### Table of gap between filled and empty levels and defect formation energy for point defects in crystals that contain cadmium

For 6 point defects in crystals that contain cadmium, the gap between filled and empty levels and defect formation energy were calculated with PBE, using Quantum ESPRESSO 7.5, and the results are collected in the table.

```
crystal    crystal structure                                                       defect  gap between filled and empty levels (eV)  defect formation energy (eV)
MgZn2CdS4               P3m1                                 Cd vacancy, cell of 31 atoms                                       0.0                          3.66
In2CdSe4               P-42m                                 In vacancy, cell of 27 atoms                                       0.0                          3.25
ZnCdTe2                 P3m1  Zn-on-Te antisite (next to 1 Cd and 3 Zn), cell of 36 atoms                                       0.0                          3.19
Zn5CdS6                 P3m1                    S vacancy (site 3 of 6), cell of 35 atoms                                       1.4                          3.13
HgCdTe2                   P1                   Hg vacancy (2-fold site), cell of 23 atoms                                       0.7                          0.86
ZnCdHgTe3               Imm2                          Zn-on-Cd antisite, cell of 30 atoms                                       0.1                          0.00
```

The gap between filled and empty levels and the defect formation energy move mostly in opposite directions: a larger gap between filled and empty levels usually goes with a lower defect formation energy. Compare the S vacancy in Zn5CdS6 with the Zn-on-Cd antisite in ZnCdHgTe3: although the S vacancy in Zn5CdS6 has the larger gap between filled and empty levels, 1.4 eV as opposed to 0.1 eV, its defect formation energy (3.13 eV) is higher than that of the Zn-on-Cd antisite in ZnCdHgTe3 (0.00 eV). In these calculations the defects carry no charge. The energies assume that atoms are exchanged with the pure elements.